## Minimum direct gap and formation energy for a set of crystals of space group Amm2

This table holds calculated values for 8 crystals of space group Amm2. It gives their minimum direct gap and formation energy. PBEsol in CP2K was used.

| crystal | minimum direct gap (eV) | formation energy (eV/atom) |
|---|---|---|
| Zr3HfSe8 | 0.289 | -1.083 |
| Si15Ge | 0.780 | 0.008 |
| Zr3HfS8 | 0.816 | -1.468 |
| TaNb2VO10 | 1.904 | -2.558 |
| Zr2HfGeO8 | 2.523 | -2.983 |
| Sr2HfTiO6 | 2.962 | -3.387 |
| KZr2AlO6 | 3.519 | -2.839 |
| Zr3HfO8 | 4.178 | -3.561 |

The formation energy is highest for Si15Ge (0.008 eV/atom) and lowest for Zr3HfO8 (-3.561 eV/atom). The minimum direct gap and the formation energy tend to move in opposite directions. A larger minimum direct gap mostly goes with a lower formation energy. Si15Ge is an exception. Its minimum direct gap is larger than that of Zr3HfSe8 (0.780 eV against 0.289 eV). But its formation energy is higher: 0.008 eV/atom against -1.083 eV/atom. Split the table into the 5 crystals that contain oxygen and the rest. The mean formation energy is -3.066 eV/atom for the first group and -0.848 eV/atom for the second. Consider Zr3HfO8 -3.561 eV/atom, Zr3HfS8 -1.468 eV/atom, Zr3HfSe8 -1.083 eV/atom. One element goes down a group from each crystal to the next. The formation energy rises every time.